Crystals that contain gallium, calculated mean nearest-neighbour distance and minimum direct gap

Calculated values (r2SCAN-L, VASP) of the mean nearest-neighbour distance and minimum direct gap for 9 crystals that contain gallium follow. The formula alone determines the mean atomic mass given in the table.

```
crystal                mean nearest-neighbour distance (Å)  mean atomic mass (u)  minimum direct gap (eV)
ZrGaAu (half-Heusler)                                2.720                 119.3                      0.7
Ga2Ru (Fddd)                                         2.568                  80.2                      1.1
Ga4C3 (R-3m)                                         2.014                  45.0                      1.2
Al2GaAs3 (P3m1)                                      2.456                  58.1                      1.4
Ga2SiS (I-42d)                                       2.393                  49.9                      1.6
AlGa2InP4 (P-42m)                                    2.393                  50.6                      1.7
YGaN2 (R-3m)                                         2.260                  46.7                      2.0
ScGaN2 (R-3m)                                        2.173                  35.7                      3.0
AlGaB2N4 (R3m)                                       1.665                  21.8                      3.7
```

The largest mean nearest-neighbour distance in the table belongs to ZrGaAu (2.720 Å), the smallest to AlGaB2N4 (1.665 Å). Where the mean atomic mass is higher, the mean nearest-neighbour distance is mostly larger too. Compare Ga4C3 with ScGaN2: mean atomic mass 45.0 u against 35.7 u, mean nearest-neighbour distance 2.014 Å against 2.173 Å. The mean atomic mass of Ga4C3 is higher, yet its mean nearest-neighbour distance is smaller.